## Elastic constant C33 and mean nearest-neighbour distance of crystals of three elements

UPET calculations with PET-MAD-S 1.6 provided the elastic constant C33 and mean nearest-neighbour distance of the 8 crystals of three elements in the table.

| crystal | structure | C33 (GPa) | mean nearest-neighbour distance (Å) |
|---|---|---|---|
| ZrTa4C5 | R-3m | 372 | 2.2447 |
| InAg2Au | P-3m1 | 137 | 2.8937 |
| HfMoC2 | P4/mmm | 561 | 2.2323 |
| Lu2InN3 | P-3m1 | 356 | 2.3380 |
| Zn3CdSe4 | P3m1 | 111 | 2.4751 |
| ZrTiN2 | P4/mmm | 526 | 2.2220 |
| Li2HCl | R-3m | 65 | 2.3198 |
| Al2HgTe4 | I-4 | 46 | 2.6673 |

The elastic constant C33 tends to fall as the mean nearest-neighbour distance rises across the table. Contrary to this tendency, the elastic constant C33 of InAg2Au (137 GPa) is higher than that of Li2HCl (65 GPa), even though the mean nearest-neighbour distance of InAg2Au (2.8937 Å) is larger than that of Li2HCl (2.3198 Å).

The mean nearest-neighbour distance of Lu2InN3 (2.3380 Å) is close to that of Li2HCl (2.3198 Å). Their elastic constant C33, however, differs clearly, at 356 GPa and 65 GPa. The largest and smallest values of the mean nearest-neighbour distance are those of InAg2Au (2.8937 Å) and ZrTiN2 (2.2220 Å).